**Formation energy, density and mean nearest-neighbour distance of crystals of space group P6/mmm**

We report formation energy, density and mean nearest-neighbour distance of 6 crystals of space group P6/mmm, all computed with r2SCAN+D3(BJ) using VASP.

| crystal | formation energy (eV/atom) | density (g/cm³) | mean nearest-neighbour distance (Å) |
|---|---|---|---|
| LiC12 | -0.100 | 2.28 | 1.50 |
| Si2Sn | 0.550 | 4.93 | 2.62 |
| BaAu5 | -0.468 | 14.19 | 2.89 |
| RbAu5 | -0.195 | 13.72 | 2.88 |
| WSe3 | 0.197 | 5.49 | 2.45 |
| SrAu5 | -0.466 | 14.16 | 2.88 |

Density and formation energy tend to move in opposite directions across the table. Si2Sn and LiC12 run against this trend. The density of Si2Sn is higher (4.93 g/cm³ against 2.28 g/cm³), but its formation energy is higher (0.550 eV/atom against -0.100 eV/atom).